# Change in volume per atom and distance to the site's neighbours in a set of point defects in crystals that contain aluminium

This table collects PBEsol results for the change in volume per atom and distance to the site's neighbours of 13 point defects in crystals that contain aluminium. I performed the calculations with VASP 6.6.1.

```
crystal    crystal structure                      defect  change in volume (%)  mean distance to neighbours (Å)
SrAl4                 I4/mmm  Cs-doped, cell of 25 atoms                  2.12                           3.5115
KAlSiO4                 P31c                      25% Ba                 −0.06                           2.9315
Nb3Al                  Pm-3n                    12.5% Mg                  0.63                           2.9303
Al5Cd2                I4/mmm  Ag-doped, cell of 35 atoms                 −0.99                           2.9297
NbAl2Ni                I-4m2  Ga-doped, cell of 36 atoms                 −0.10                           2.7332
AlInAsP                  R3m                      25% Sn                  1.07                           2.6804
AlFe3             Cu3Au type                    16.7% Pd                  4.66                           2.5872
TiAlNi2              Heusler  Si-doped, cell of 32 atoms                 −0.63                           2.4625
AlGa2As2P               P3m1                      25% Si                 −0.42                           2.3840
Zn3Al2S6                  R3  As-doped, cell of 33 atoms                  1.63                           2.3376
Al2CdSO3                R-3m  In-doped, cell of 28 atoms                  0.74                           2.2300
LaAlO3                  Imma                      25% Zn                  3.31                           2.0104
AlGaB3N5                 R3m                        5% O                  0.83                           1.9090
```

In these data, knowing the change in volume per atom of a crystal says little about its distance to the site's neighbours. In terms of change in volume per atom, AlFe3 with 16.7% Pd (4.66 %) and Ag-doped Al5Cd2 (−0.99 %) mark the two ends of the set.